# Crystals of two elements, formation energy, mean nearest-neighbour distance and density

Below are the formation energy, mean nearest-neighbour distance and density for 8 crystals of two elements. I computed every value with PBE+D3(BJ) in VASP 6.6.1.

| crystal | structure | formation energy (eV/atom) | mean nearest-neighbour distance (Å) | density (g/cm³) |
|---|---|---|---|---|
| NaI | Cmmm | -1.40 | 3.151 | 3.80 |
| CuCl | P4_2/ncm | -0.39 | 2.150 | 3.91 |
| Nb3Cl8 | P-3m1 | -1.40 | 2.472 | 3.93 |
| RuS2 | P6_3/mmc | -0.25 | 2.365 | 5.34 |
| ZnSe | P4/nmm | -0.49 | 2.519 | 5.57 |
| CuSe | P6_3/mmc | -0.06 | 2.357 | 6.02 |
| Mo3Se4 | R-3m | -0.21 | 2.534 | 8.15 |
| HgO | P3_221 | -0.33 | 2.071 | 10.62 |

CuCl and Nb3Cl8 have nearly the same density (3.91 g/cm³ and 3.93 g/cm³), but clearly different formation energies (-0.39 eV/atom and -1.40 eV/atom). Where the density is higher, the formation energy is usually higher too. The rule is not strict. I note HgO as an exception. Against CuSe, it has the higher density (10.62 g/cm³ against 6.02 g/cm³), while its formation energy is lower (-0.33 eV/atom against -0.06 eV/atom). The 3 crystals that contain selenium have a mean formation energy of -0.25 eV/atom, the others one of -0.75 eV/atom.